The table lists the shear modulus and elastic constant C33 of 11 crystals of space group P-6m2, calculated with PET-OMat-S in UPET.

```
crystal     shear modulus (GPa)  C33 (GPa)
HfAlWC                      103        292
PtRu5                       141        536
TiCo6W                      115        409
Nd2GaAu2Bi                   32         69
Y2MgSiS6                     13         64
MgZrCu2O4                    19        228
Y2Sc2Si3                     22         74
Co3NiCu3Hg                   52        249
Ni2PI                        16        126
Fe2SiGe                      87        283
V3Mn3Pb2                     50        234
```

No crystal in the table exceeds the elastic constant C33 of PtRu5 (536 GPa), and none falls below that of Y2MgSiS6 (64 GPa). A higher elastic constant C33 is, for most entries, accompanied by a higher shear modulus. MgZrCu2O4 and Nd2GaAu2Bi run counter to this tendency. With 228 GPa, MgZrCu2O4 has a higher elastic constant C33 than Nd2GaAu2Bi with 69 GPa, but a lower shear modulus: 19 GPa compared with 32 GPa. Not all of these crystals are necessarily makeable, and calculations of this kind do not decide the matter. Some exist only on paper.